Calculated values of maximum atomic spin moments for crystals of space group P4/mmm that contain nickel

For 13 crystals of space group P4/mmm that contain nickel, the maximum atomic spin moments were calculated with BLYP, using SIESTA 5.4.2. The results are collected in the following table. Relaxation of the crystal structures had been carried out earlier, with PBEsol. The column with the mean atomic mass did not come from the calculations but from the formulas.

| crystal | mean atomic mass (u) | max. spin moment of an atom (μB) |
|---|---|---|
| MnFeNi5Pt | 74.9 | 3.191 |
| Ca2FeNiO6 | 29.1 | 2.594 |
| FeNiPt2 | 126.2 | 3.066 |
| MnNi | 56.8 | 2.799 |
| Fe2CoNi | 57.3 | 2.654 |
| MnFeNi6 | 57.9 | 3.074 |
| FeNi | 57.3 | 2.410 |
| Mn2Ni5Pt | 74.8 | 3.179 |
| Mn2CoNi | 56.9 | 3.114 |
| CoNi | 58.8 | 1.608 |
| FeNi2Pt | 92.1 | 2.928 |
| CoNi2PtMo4 | 94.4 | 0.790 |
| FeNi6Pt | 75.4 | 2.758 |

- The values of the maximum atomic spin moment spanned the range between CoNi2PtMo4, with 0.790 μB, and MnFeNi5Pt, with 3.191 μB.
- The maximum atomic spin moment and the mean atomic mass did not show any clear connection here.
- A similar maximum atomic spin moment did not mean a similar mean atomic mass. The crystals FeNiPt2 and Mn2CoNi had a maximum atomic spin moment of 3.066 μB and 3.114 μB, but a mean atomic mass of 126.2 u and 56.9 u.